**Results for crystals that contain antimony: longitudinal speed of sound, effective hole mass and shear modulus**

For 6 crystals that contain antimony, the longitudinal speed of sound, effective hole mass and shear modulus were calculated with r2SCAN in the unnamed code. The results are given in the following table.

| crystal | structure | longitudinal speed of sound (km/s) | hole mass (mₑ) | shear modulus (GPa) |
|---|---|---|---|---|
| Sc4PdPt3Sb4 | P-43m | 4.7 | 0.23 | 58 |
| V4Fe4BiSb3 | P-43m | 5.4 | 1.19 | 59 |
| ScPdSb | half-Heusler | 5.0 | 0.27 | 51 |
| V4Fe4Bi3Sb | P-43m | 4.7 | 1.03 | 40 |
| Sc2PdPtSb2 | P-4m2 | 4.8 | 0.25 | 55 |
| Al3GaIn2Sb6 | P3m1 | 4.2 | 0.13 | 28 |

Of the crystals in the table, V4Fe4BiSb3 has the highest longitudinal speed of sound, at 5.4 km/s, and Al3GaIn2Sb6 has the lowest, at 4.2 km/s. In general, crystals with a larger effective hole mass also have a higher longitudinal speed of sound, although the relation is not strict. This does not hold for V4Fe4Bi3Sb and Sc2PdPtSb2. The effective hole mass is 1.03 mₑ for V4Fe4Bi3Sb and 0.25 mₑ for Sc2PdPtSb2, whereas the longitudinal speed of sound is 4.7 km/s for V4Fe4Bi3Sb and 4.8 km/s for Sc2PdPtSb2, so that the longitudinal speed of sound of V4Fe4Bi3Sb is lower.